For 6 point defects in crystals that contain carbon I calculated the maximum shift of a host atom and gap between filled and empty levels with PBEsol, using the unnamed plane-wave code, and collected the results below.

```
crystal  crystal structure                                                                     defect  max. shift of a host atom (Å)  gap between filled and empty levels (eV)
CsCN                  Amm2                                          C-on-N antisite, cell of 36 atoms                          0.113                                      0.90
GePbC2                P3m1                                 Pb vacancy (site 1 of 2), cell of 31 atoms                          0.142                                      0.00
TiSiC2                 R3m  Cu interstitial, −1% biaxial strain in the (0001) plane, cell of 65 atoms                          0.148                                      0.00
SiPbTeC                  –                                 Te-on-Pb antisite, sheet, cell of 36 atoms                          0.223                                      0.00
Ag2CO3              P2_1/m                                  O vacancy (3-fold site), cell of 35 atoms                          0.418                                      0.87
SiC                 P6_3mc                                 Si vacancy (site 1 of 3), cell of 47 atoms                          0.321                                      0.46
```

Sorting by gap between filled and empty levels tells little about maximum shift of a host atom. The two look unrelated in this set. The largest maximum shift of a host atom belongs to the O vacancy in Ag2CO3 (0.418 Å), the smallest to the C-on-N antisite in CsCN (0.113 Å).